## Table of outward shift of the neighbours and maximum shift of a host atom for point defects in crystals that contain antimony

The calculations covered 10 point defects in crystals that contain antimony. They were done in SevenNet 0.13.0 with SevenNet-0. The table records the outward shift of the neighbours and maximum shift of a host atom for each.

| crystal | crystal structure | defect | mean outward shift of neighbours (Å) | max. shift of a host atom (Å) |
|---|---|---|---|---|
| AlGaInSb3 | Cm | Ga-on-In antisite (site 2 of 2), cell of 24 atoms | -0.1 | 0.14 |
| B2SbAs | R3m | B vacancy (next to 3 As and 1 Sb), cell of 27 atoms | 0.0 | 0.04 |
| InSb | zinc blende | Sb-on-In antisite, cell of 32 atoms | 0.1 | 0.06 |
| Li3Sb | Fm-3m | Sb vacancy, cell of 31 atoms | 0.0 | 0.19 |
| Bi2Sb4Te9 | – | Te vacancy (site 8 of 9), sheet, cell of 29 atoms | 0.2 | 0.20 |
| In4Sb3As | P-43m | As-on-In antisite, cell of 32 atoms | -0.1 | 0.13 |
| Al3Ga2Sb5 | Imm2 | Sb vacancy (next to 1 Al and 3 Ga), cell of 29 atoms | -0.4 | 1.08 |
| CoSb3 | Im-3 | Sb vacancy, cell of 31 atoms | 0.2 | 0.19 |
| NaSb | P2_1/c | Na-on-Sb antisite (site 2 of 2), cell of 32 atoms | 0.1 | 0.61 |
| InBi2SbTe4S2 | – | Bi-on-Te antisite (site 4 of 4), sheet, cell of 20 atoms | 0.0 | 0.12 |

No clear pattern connected maximum shift of a host atom with outward shift of the neighbours among these crystals. The Sb vacancy in Al3Ga2Sb5 had the largest maximum shift of a host atom in the table, 1.08 Å. The B vacancy in B2SbAs had the smallest, 0.04 Å.